Using PET-OMat-S as implemented in UPET 0.3.1, we computed the volume per atom, longitudinal speed of sound and Debye temperature of 9 crystals that contain scandium. The table below summarizes these values.

| crystal | structure | volume per atom (Å³) | longitudinal speed of sound (km/s) | elastic Debye temperature (K) |
|---|---|---|---|---|
| ScZnAlSnN4 | Pm | 13.206 | 6.79 | 507.3 |
| LuScOs4 | P6_3mc | 17.239 | 4.40 | 255.4 |
| Sc4Ga3N7 | C2/m | 10.861 | 7.97 | 689.5 |
| YSc3AlInN6 | Cm | 11.936 | 7.64 | 648.3 |
| ScZrHf2N | Cmcm | 18.750 | 4.62 | 327.3 |
| Sc3Ga2N5 | Immm | 10.869 | 7.76 | 630.1 |
| ScAl3Ga4S12 | R3 | 18.653 | 6.06 | 382.8 |
| Sc5FeN6 | P-3m1 | 10.793 | 9.09 | 822.8 |
| Sc3AlN4 | Pmmm | 10.850 | 9.85 | 889.0 |

Crystals with a higher longitudinal speed of sound tend to have a smaller volume per atom. An exception is ScZrHf2N: its longitudinal speed of sound is higher than that of LuScOs4 (4.62 km/s against 4.40 km/s), yet its volume per atom is larger (18.750 Å³ against 17.239 Å³). The volume per atom ranges from 10.793 Å³ for Sc5FeN6 up to 18.750 Å³ for ScZrHf2N.